### Calculated volume per atom and minimum optical phonon frequency for crystals that contain silver

This table holds volume per atom and minimum optical phonon frequency of 11 crystals that contain silver, each computed with r2SCAN using GPAW 26.7.0.

\begin{tabular}{lrr}
\hline
crystal & volume per atom (Å³) & min. optical phonon at Γ (cm⁻¹) \\
\hline
CuAgPt2 (P4/mmm) & 15.016 & 91.9 \\
LiGa2Ag (Heusler) & 16.017 & 119.1 \\
Li2AgSn (F-43m) & 17.595 & 120.8 \\
LiMgAgSn (F-43m) & 18.704 & 113.5 \\
MgAg (Cmcm) & 18.760 & 44.9 \\
InAg3 (P-3m1) & 18.852 & 42.2 \\
ScCdAg2 (Heusler) & 18.899 & 95.4 \\
LiAg2Sb (Heusler) & 19.070 & 77.9 \\
NaAg2 (cubic Laves) & 20.739 & 59.2 \\
Ag3SI (R3) & 23.693 & 42.4 \\
GaAgTe2 (I-42d) & 30.514 & 32.7 \\
\hline
\end{tabular}

The minimum optical phonon frequency is highest for Li2AgSn and lowest for GaAgTe2, at 120.8 cm⁻¹ and 32.7 cm⁻¹. Where the volume per atom is larger, the minimum optical phonon frequency is lower in most cases.

The comparison between NaAg2 and InAg3 breaks the pattern. The volume per atom is 20.739 Å³ for NaAg2 and 18.852 Å³ for InAg3, but the minimum optical phonon frequency of NaAg2, 59.2 cm⁻¹, is higher than the 42.2 cm⁻¹ found for InAg3. A further exception: Li2AgSn has the larger volume per atom (17.595 Å³ against 15.016 Å³), yet its minimum optical phonon frequency is higher than that of CuAgPt2 (120.8 cm⁻¹ against 91.9 cm⁻¹). Of the entries, 4 contain lithium. Their minimum optical phonon frequency averages 107.8 cm⁻¹, that of the others 58.4 cm⁻¹.